Minimum direct gaps for a set of crystals of space group Imm2 that contain arsenic

For 6 crystals of space group Imm2 that contain arsenic, we calculated the minimum direct gaps with PBEsol+D3(BJ), using GPAW 26.7.0. The results are collected in the table below. The geometries used here come from an earlier relaxation with PBE. Unlike the other columns, the mean atomic mass is simply worked out from the formula.

| crystal | mean atomic mass (u) | minimum direct gap (eV) |
|---|---|---|
| Al3Ga2As3P2 | 50.7 | 1.265 |
| Al2GaAs2P | 50.8 | 1.475 |
| Al2Ga3As3P2 | 55.0 | 1.201 |
| Al2InAs2P | 58.3 | 1.218 |
| Ga2BAs3 | 62.5 | 0.640 |
| Al2InAs3 | 65.6 | 0.821 |

Al2GaAs2P has the largest minimum direct gap in the table, 1.475 eV, and Ga2BAs3 the smallest, 0.640 eV. In most cases, the crystal with the higher mean atomic mass has the smaller minimum direct gap. Against the tendency, the minimum direct gap of Al2GaAs2P is larger than that of Al3Ga2As3P2 (1.475 eV against 1.265 eV), even though Al2GaAs2P has the higher mean atomic mass (50.8 u against 50.7 u).